The table lists the volume per atom, density of states near the Fermi level and degree of spin polarisation near the Fermi level of 9 crystals of space group P4/mmm, calculated with PBEsol in VASP.

<table>
<tr><th>crystal</th><th>volume per atom (Å³)</th><th>DOS within 0.2 eV of the Fermi level (states/eV per atom)</th><th>degree of spin polarisation (%)</th></tr>
<tr><td>SmIn5Rh</td><td>22.75</td><td>1.69</td><td>80.21</td></tr>
<tr><td>LaMnCu2</td><td>17.01</td><td>0.71</td><td>21.26</td></tr>
<tr><td>Nd2HgSiO6</td><td>12.60</td><td>1.21</td><td>97.39</td></tr>
<tr><td>Mn5Ni4Pt</td><td>12.34</td><td>0.68</td><td>45.52</td></tr>
<tr><td>V2SiN</td><td>11.37</td><td>0.88</td><td>4.57</td></tr>
<tr><td>FeCo2Cu</td><td>10.82</td><td>0.72</td><td>50.52</td></tr>
<tr><td>CoNi3</td><td>10.52</td><td>1.55</td><td>78.34</td></tr>
<tr><td>MnFe3N</td><td>10.27</td><td>1.15</td><td>33.28</td></tr>
<tr><td>GaCo6PdN2</td><td>10.25</td><td>1.10</td><td>53.73</td></tr>
</table>

Crystals with a higher degree of spin polarisation near the Fermi level mostly have a higher density of states near the Fermi level as well. Compared with V2SiN, Mn5Ni4Pt has a higher degree of spin polarisation near the Fermi level (45.52 % against 4.57 %) but a lower density of states near the Fermi level (0.68 states/eV per atom against 0.88 states/eV per atom), which runs against the trend. Nd2HgSiO6 has the highest degree of spin polarisation near the Fermi level in the table, 97.39 %, and V2SiN has the lowest, 4.57 %.